Density and formation energy of crystals of three elements

Calculations with MACE-MPA-0 in MACE give the density and formation energy of the 11 crystals of three elements shown in the table.

```
crystal           density (g/cm³)  formation energy (eV/atom)
AuBS2 (I-42d)                6.93                       -0.03
ZrV2Si6 (C222)               4.80                       -0.43
CrFeB8 (P2/m)                4.42                       -0.25
InCuPd2 (P4/mmm)            10.30                       -0.40
Si2GeN4 (I-42d)              4.23                       -0.70
Y2ScSb3 (Immm)               5.70                       -1.07
Zn4S3O (P-43m)               4.34                       -0.94
Cd4HgS5 (I-4m2)              5.08                       -0.54
SrMgB8 (Pmn2_1)              3.31                       -0.05
Sr2Zr7O16 (R-3)              5.39                       -3.48
Ti3Zn2O8 (R-3m)              4.41                       -2.63
```

Here density gives no clear indication of formation energy. Of the crystals listed, InCuPd2 has the highest density (10.30 g/cm³) and SrMgB8 the lowest density (3.31 g/cm³).